Calculated with PBE in Quantum ESPRESSO 7.5, the density and formation energy of 13 crystals that contain lanthanum are collected in the table below. Mean atomic masses in the table follow directly from the formulas and are not results of the calculations.

| crystal | density (g/cm³) | formation energy (eV/atom) | mean atomic mass (u) |
|---|---|---|---|
| LaFe2Ge2 (I4/mmm) | 7.55 | −0.4303 | 79.2 |
| BaLaBi2Sb2 (Cm) | 7.24 | −0.6095 | 156.3 |
| LaGa2 (P6/mmm) | 6.38 | −0.7047 | 92.8 |
| LaPd2Sb2 (P4/nmm) | 8.45 | −0.8645 | 119.1 |
| LaPtGe (I4_1md) | 9.65 | −1.0868 | 135.5 |
| La3Si2N3O4 (Immm) | 6.63 | −2.1688 | 48.2 |
| LaHO (P4/nmm) | 5.52 | −2.2123 | 52.0 |
| La5Y3H8O8 (P-4m2) | 5.24 | −2.2230 | 45.7 |
| La4ZnPdO8 (C2/m) | 6.50 | −2.5536 | 61.1 |
| La2TiPbO6 (R-3) | 6.79 | −2.7631 | 62.9 |
| La2YAl3O9 (Cmmm) | 6.04 | −3.2321 | 39.4 |
| La3YAl4O12 (Im-3m) | 6.13 | −3.2402 | 40.3 |
| La2O3 (Ia-3) | 5.81 | −3.4295 | 65.2 |

Crystals with a higher formation energy mostly have a higher mean atomic mass as well. The tendency does not hold for La5Y3H8O8 and La2O3. Of the two, La5Y3H8O8 has the higher formation energy (−2.2230 eV/atom against −3.4295 eV/atom), while its mean atomic mass is lower: 45.7 u against 65.2 u. The highest formation energy in the table belongs to LaFe2Ge2 (−0.4303 eV/atom), the lowest to La2O3 (−3.4295 eV/atom). Averaged over the 8 crystals that contain oxygen, the formation energy comes to −2.7278 eV/atom. For the others the mean is −0.7392 eV/atom.

As volumes from PBE are usually slightly larger than measured, the resulting densities are usually slightly too low. It remains open from calculations of this kind whether all these crystals can be made, since some exist only on paper.